For 17 films that contain gallium, the minimum direct gap and ionisation energy were calculated with PBEsol in Quantum ESPRESSO and are given below.

| crystal | crystal structure | film | minimum direct gap (eV) | ionisation energy (eV) |
|---|---|---|---|---|
| Sc2GaN3(010) | Immm | 4.5 Å | 1.39 | 4.010 |
| Al4Ga2Bi3Sb3(11-20) | – | 9 Å, Bi at the surface | 0.96 | 4.341 |
| GaAlN2(110) | P4/mmm | 18.6 Å | 1.41 | 4.403 |
| ScGaN2(10-10) | R-3m | 3.6 Å | 1.34 | 4.450 |
| GaSb(11-20) | wurtzite | 8.6 Å | 1.29 | 4.807 |
| Al2GaB3N6(10-10) | P31m | 12.8 Å | 2.44 | 4.913 |
| Ga2InAs2P(11-20) | P3m1 | 8.1 Å | 1.28 | 5.082 |
| GaIn2As2P(010) | Cm | 4.2 Å | 1.66 | 5.226 |
| GaAgO2(11-20) | R-3m | 9.0 Å | 0.73 | 5.279 |
| GaP(110) | – | 10 Å, P at the surface | 1.61 | 5.321 |
| AlGaIn3P5(11-20) | R3m | 8.1 Å | 1.59 | 5.396 |
| Ga2InP3(110) | Cmc2_1 | 7.7 Å | 1.88 | 5.542 |
| Al2GaInP4(11-20) | P3m1 | 7.8 Å | 1.78 | 5.644 |
| GaCuSeS(010) | Cc | 3.8 Å | 2.11 | 5.684 |
| Li3AlGa2O6(010) | C2/m | 13.0 Å | 2.81 | 5.786 |
| ScAl2GaO6(10-10) | P-3m1 | 5.4 Å | 2.26 | 6.447 |
| ScGaO3(001) | Pnma | 7.5 Å | 2.91 | 6.602 |

In the table, GaAgO2(11-20) has the smallest minimum direct gap, 0.73 eV, and ScGaO3(001) the largest, 2.91 eV. Crystals with a larger minimum direct gap tend to have a higher ionisation energy as well. The trend does not hold for GaAlN2(110) compared with GaAgO2(11-20). With a minimum direct gap of 1.41 eV against 0.73 eV, GaAlN2(110) still has the lower ionisation energy, 4.403 eV against 5.279 eV. Of the entries, 4 contain oxygen. Their mean minimum direct gap is 2.18 eV, compared with 1.60 eV for the remainder.